Calculated band gap, ionisation energy and electron affinity for a set of films that contain oxygen

We report the band gap, ionisation energy and electron affinity of 8 films that contain oxygen. All values were obtained from PBE0@PBE calculations performed with GPAW 26.7.0. The geometries used here were obtained from an earlier relaxation with PBEsol.

```
crystal        crystal structure    film  band gap (eV)  ionisation energy (eV)  electron affinity (eV)
LiInO2(11-20)               R-3m   9.5 Å            3.9                   7.107                     3.2
MgZnO2(11-20)               P3m1   4.9 Å            4.8                   7.548                     2.8
Mg2SnO4(010)                Pbam   4.9 Å            5.4                   7.968                     2.6
GeO2(100)               P4_12_12  10.0 Å            5.9                  10.080                     4.2
CaSO4(110)                 F-43m   9.0 Å            6.5                   8.384                     1.8
ZrGeO4(001)               I4_1/a   7.9 Å            6.6                   9.200                     2.6
HfO2(100)               I4_1/amd   4.0 Å            6.7                   8.711                     2.0
Li2CO3(001)                 C2/c  11.2 Å            7.6                   7.970                     0.4
```

With some exceptions, the crystals with a larger band gap show a smaller electron affinity. A counterexample is given by GeO2(100) and MgZnO2(11-20). With a band gap of 5.9 eV, GeO2(100) exceeds MgZnO2(11-20) (4.8 eV) in this respect, but its electron affinity, 4.2 eV, is larger than the 2.8 eV found for MgZnO2(11-20). The largest band gap in the table, 7.6 eV, belongs to Li2CO3(001), and the smallest, 3.9 eV, to LiInO2(11-20).